**Elastic constant C44, mean nearest-neighbour distance and formation energy of crystals that contain germanium from calculation**

For 7 crystals that contain germanium, we calculated the elastic constant C44, mean nearest-neighbour distance and formation energy with PBEsol, using VASP. The results are given below. The mean atomic mass follows from the formula alone and does not depend on the calculations.

```
crystal     structure  C44 (GPa)  mean nearest-neighbour distance (Å)  formation energy (eV/atom)  mean atomic mass (u)
ScNbSiGeO8      I-4m2      93.87                                1.751                       -2.70                  30.5
Mg2SiGeO6          R3      93.43                                1.853                       -2.56                  24.5
ZrHfGe2O8       I-4m2      88.97                                1.811                       -2.69                  45.2
LaTaSiGeO8      I-4m2      65.81                                1.792                       -2.66                  45.7
LaPd2Ge2       I4/mmm      50.05                                2.666                       -0.89                  99.4
CaGe2            R-3m      41.84                                2.711                       -0.52                  61.8
NiRuGe2       Heusler      17.70                                2.581                       -0.08                  76.3
```

Of the crystals in the table, NiRuGe2 has the highest formation energy (-0.08 eV/atom) and ScNbSiGeO8 the lowest formation energy (-2.70 eV/atom). The formation energy mostly decreases as the elastic constant C44 increases. The trend does not hold for Mg2SiGeO6 and ZrHfGe2O8. Although the elastic constant C44 of Mg2SiGeO6 is higher (93.43 GPa compared with 88.97 GPa), its formation energy is higher, at -2.56 eV/atom against -2.69 eV/atom. Averaged over the 4 crystals that contain oxygen, the formation energy is -2.65 eV/atom, against -0.50 eV/atom for the other crystals.